The table below lists the band gap and effective electron mass of 7 crystals that contain sodium, calculated with LDA in SIESTA. The crystal structures were relaxed beforehand with another method, PBE. Unlike the other columns, the mean atomic mass comes from the chemical formula, not from the calculations.

```
crystal,band gap (eV),electron mass (mₑ),mean atomic mass (u)
NaLi7O4 (R-3m),2.176,0.5,11.30
Na6TaNbO16 (C2),2.416,1.6,27.82
NaZnHCl2 (Pmmm),2.158,0.7,32.06
Na2TaNbO6 (R3),2.541,0.7,41.58
NaInGeS4 (P6_3),0.783,0.2,48.38
Na2In2GeS6 (Cc),2.059,0.3,49.15
NaLiAg2Te2 (P-3m1),0.419,0.1,83.48
```

Na6TaNbO16 has the largest effective electron mass, 1.6 mₑ, and NaLiAg2Te2 the smallest, 0.1 mₑ. In most cases a crystal with a larger band gap than another also has a larger effective electron mass.

An exception is NaLi7O4: its band gap is larger than that of NaZnHCl2 (2.176 eV against 2.158 eV), yet its effective electron mass is smaller (0.5 mₑ against 0.7 mₑ). Mean effective electron mass: 0.9 mₑ for the 3 crystals that contain oxygen, 0.3 mₑ for all others.

Not all of these crystals may be possible to make, and calculations of this kind cannot decide that. Some exist only on paper.